# Calculated minimum direct gaps for crystals of space group P3m1

Here are calculated values for 13 crystals of space group P3m1, covering minimum direct gaps, obtained with G0W0@PBE using VASP. The crystal structures were relaxed beforehand with PBE+D3(BJ). The mean atomic mass does not depend on the calculations at all, as it is fixed by the formula.

| crystal | minimum direct gap (eV) | mean atomic mass (u) |
|---|---|---|
| AlB3PN3 | 2.5 | 16.6 |
| Al4TeSeS2 | 2.1 | 47.3 |
| Ga4SeS3 | 2.4 | 56.8 |
| GaIn3S4 | 1.5 | 67.8 |
| SiPbP2 | 1.7 | 74.3 |
| Ga3InTeSe3 | 1.0 | 86.1 |
| WMoTe2S2 | 1.8 | 99.9 |
| W2Se3S | 1.7 | 106.1 |
| Hf3Se5S | 2.0 | 106.9 |
| LaAlTe3 | 1.0 | 109.7 |
| LaGaTe3 | 0.6 | 118.3 |
| W2TeSe3 | 1.6 | 122.0 |
| LaInTe3 | 1.0 | 127.3 |

The minimum direct gap is largest for AlB3PN3, at 2.5 eV, and smallest for LaGaTe3, at 0.6 eV. There is a general tendency for the minimum direct gap to be smaller where the mean atomic mass is higher, with some exceptions. The trend breaks for Hf3Se5S relative to GaIn3S4, where a higher mean atomic mass (106.9 u rather than 67.8 u) comes with a minimum direct gap that is larger, namely 2.0 eV rather than 1.5 eV.